We calculated the mean nearest-neighbour distance and density of 17 crystals that contain zinc with PET-MAD-S 1.6, using UPET 0.3.1, and collected the results in this table. The mean atomic mass is taken from the formula rather than from the calculations.

```json
[
  {"crystal": "KZnP (P-6m2)", "mean atomic mass (u)": 45, "mean nearest-neighbour distance (Å)": 2.71, "density (g/cm³)": 3.12},
  {"crystal": "ZnCdTe2 (Pmc2_1)", "mean atomic mass (u)": 108, "mean nearest-neighbour distance (Å)": 2.70, "density (g/cm³)": 5.67},
  {"crystal": "ZnAlCuSb2 (Pmmm)", "mean atomic mass (u)": 80, "mean nearest-neighbour distance (Å)": 2.68, "density (g/cm³)": 6.29},
  {"crystal": "Zn3Hg2PbSe6 (Cm)", "mean atomic mass (u)": 107, "mean nearest-neighbour distance (Å)": 2.54, "density (g/cm³)": 6.61},
  {"crystal": "ZnIn2Se4 (Aem2)", "mean atomic mass (u)": 87, "mean nearest-neighbour distance (Å)": 2.52, "density (g/cm³)": 5.29},
  {"crystal": "Li2ZnSnSe4 (I-4)", "mean atomic mass (u)": 64, "mean nearest-neighbour distance (Å)": 2.49, "density (g/cm³)": 4.30},
  {"crystal": "Zn2CdSe3 (Cm)", "mean atomic mass (u)": 80, "mean nearest-neighbour distance (Å)": 2.48, "density (g/cm³)": 5.39},
  {"crystal": "Zn3CdSe4 (P3m1)", "mean atomic mass (u)": 78, "mean nearest-neighbour distance (Å)": 2.48, "density (g/cm³)": 5.36},
  {"crystal": "ZnAg2SnSe3S (Cm)", "mean atomic mass (u)": 84, "mean nearest-neighbour distance (Å)": 2.45, "density (g/cm³)": 5.47},
  {"crystal": "Zn2InCuSe4 (I-42m)", "mean atomic mass (u)": 78, "mean nearest-neighbour distance (Å)": 2.45, "density (g/cm³)": 5.49},
  {"crystal": "MgZnSeS (Pm)", "mean atomic mass (u)": 50, "mean nearest-neighbour distance (Å)": 2.41, "density (g/cm³)": 3.66},
  {"crystal": "Zn6CdHgS8 (P3m1)", "mean atomic mass (u)": 60, "mean nearest-neighbour distance (Å)": 2.37, "density (g/cm³)": 4.75},
  {"crystal": "ZnBeSe2 (I-42d)", "mean atomic mass (u)": 58, "mean nearest-neighbour distance (Å)": 2.29, "density (g/cm³)": 4.89},
  {"crystal": "ZnHF (half-Heusler)", "mean atomic mass (u)": 28, "mean nearest-neighbour distance (Å)": 2.11, "density (g/cm³)": 4.87},
  {"crystal": "Zn2C (P4_2/mnm)", "mean atomic mass (u)": 48, "mean nearest-neighbour distance (Å)": 2.03, "density (g/cm³)": 6.39},
  {"crystal": "Mg2Zn2HF7 (Cm)", "mean atomic mass (u)": 26, "mean nearest-neighbour distance (Å)": 1.90, "density (g/cm³)": 3.96},
  {"crystal": "ZnMoO4 (I4_1/a)", "mean atomic mass (u)": 38, "mean nearest-neighbour distance (Å)": 1.83, "density (g/cm³)": 5.56}
]
```

On the whole, a higher mean atomic mass goes along with a larger mean nearest-neighbour distance in this table. ZnAg2SnSe3S doesn't follow this tendency: its mean atomic mass is higher than that of KZnP (84 u against 45 u), yet its mean nearest-neighbour distance is smaller (2.45 Å against 2.71 Å). Among these, KZnP has the largest mean nearest-neighbour distance (2.71 Å) and ZnMoO4 has the smallest mean nearest-neighbour distance (1.83 Å).